**Poisson's ratio, bulk modulus and refractive index of crystals of space group Amm2**

This report covers 11 crystals of space group Amm2. Their Poisson's ratio, bulk modulus and refractive index were obtained from PBEsol calculations carried out with VASP.

| crystal | Poisson's ratio | bulk modulus (GPa) | long-wavelength refractive index |
|---|---|---|---|
| AlGaB2N4 | 0.2253 | 267 | 2.3 |
| NaNbO3 | 0.3657 | 155 | 2.3 |
| BaZr2PbO6 | 0.2833 | 142 | 2.3 |
| BaSn2PbO6 | 0.2662 | 137 | 2.3 |
| ZnSiO3 | 0.3257 | 109 | 1.7 |
| ScNbPb2O6 | 0.3042 | 109 | 2.5 |
| RbNbO3 | 0.2930 | 107 | 2.3 |
| Y3BiSe2O4 | 0.3254 | 88 | 2.7 |
| Al4AsP3 | 0.2740 | 83 | 2.9 |
| Mg2Cd2SeS3 | 0.3646 | 57 | 2.3 |
| Ba2BiSbCl2O4 | 0.2877 | 45 | 2.1 |

The highest Poisson's ratio belongs to NaNbO3 (0.3657), the lowest Poisson's ratio to AlGaB2N4 (0.2253). In this table the Poisson's ratio and the bulk modulus show no clear relation to each other. The Poisson's ratio of BaZr2PbO6 (0.2833) is very close to that of Ba2BiSbCl2O4 (0.2877), while the bulk modulus is clearly different: 142 GPa for BaZr2PbO6 and 45 GPa for Ba2BiSbCl2O4.